### Crystals of three elements compared by density of states near the Fermi level and density

This table covers 9 crystals of three elements. The density of states near the Fermi level and density shown for each were calculated with r2SCAN, with VASP 6.6.1 as the code.

| crystal | structure | DOS within 0.2 eV of the Fermi level (states/eV per atom) | density (g/cm³) |
|---|---|---|---|
| ZrGe5Sn4 | R3m | 0.2 | 5.3 |
| SrMg2Pb | P4/mmm | 0.5 | 4.7 |
| WSi3C4 | P3m1 | 0.3 | 6.0 |
| NaZn2Ge2 | I4/mmm | 0.2 | 5.3 |
| Bi2SbS3 | P-3m1 | 0.5 | 7.2 |
| Be4InAu3 | R3 | 0.2 | 11.3 |
| InNi2Sb | P2_1 | 0.4 | 9.0 |
| Hf3Nb2C5 | I4/mmm | 0.3 | 10.8 |
| ScAg3C | Pm-3m | 0.8 | 7.7 |

The highest density in the table belongs to Be4InAu3 (11.3 g/cm³), and the lowest to SrMg2Pb (4.7 g/cm³). The density of states near the Fermi level and the density appear unrelated in this table, at least in any clear way.